## Crystals that contain carbon and their calculated formation energies

The following table holds calculated values. It gives the formation energies for 12 crystals that contain carbon. The calculations used PBEsol in VASP 6.6.1. Unlike the other columns, the mean atomic mass does not come from the calculations. It is read off the formula.

| crystal | structure | mean atomic mass (u) | formation energy (eV/atom) |
|---|---|---|---|
| Si5GeSn2C2 | Imm2 | 47.4 | 0.476 |
| Si11GeSn2C2 | Cm | 40.2 | 0.321 |
| Al4TeSeC2 | R3m | 42.3 | -0.087 |
| ZrMnC | I-4m2 | 52.7 | -0.098 |
| TaCrC2 | R-3m | 64.2 | -0.245 |
| TiCrSiC | R3m | 35.0 | -0.463 |
| HfTiAl3C4 | P-6m2 | 39.5 | -0.485 |
| ScVAlC | P-6m2 | 33.7 | -0.498 |
| La4TiAs4C | P-6m2 | 91.5 | -0.652 |
| Ti2TaAlC2 | P6_3/mmc | 54.6 | -0.812 |
| Ti4In2CN | P-3m1 | 55.9 | -1.000 |
| TiNb3C2N2 | R3m | 47.3 | -1.090 |

The formation energy ranges from -1.090 eV/atom for TiNb3C2N2 to 0.476 eV/atom for Si5GeSn2C2. No clear link between the formation energy and the mean atomic mass appears in this table. Consider the 6 crystals that contain titanium. Their formation energy has a mean of -0.750 eV/atom. The other crystals have a mean formation energy of -0.022 eV/atom. Whether each of these crystals can be made is not shown by these calculations. Some have so far existed only on paper.